**The net spin moments per atom of crystals that contain arsenic**

Calculations with r2SCAN in VASP give the net spin moments per atom of the 6 crystals that contain arsenic listed below. All calculations start from structures that had been relaxed with PBE+U. The mean atomic mass in the table follows from the formula alone and needs no calculation.

```
crystal,structure,net moment per atom (μB),mean atomic mass (u)
CrAsO4,Pnma,0.50,31.82
KMnAs3O9,P-6c2,0.00,33.06
K2NiAs2O7,P2_12_12,0.17,33.23
MnCoAs2O7,C2,0.00,34.16
SrMn2As2O8,R-3,0.00,36.56
Ba2MnAs2O9,P2_1/m,0.21,44.53
```

For these crystals, the net spin moment per atom and the mean atomic mass appear unrelated.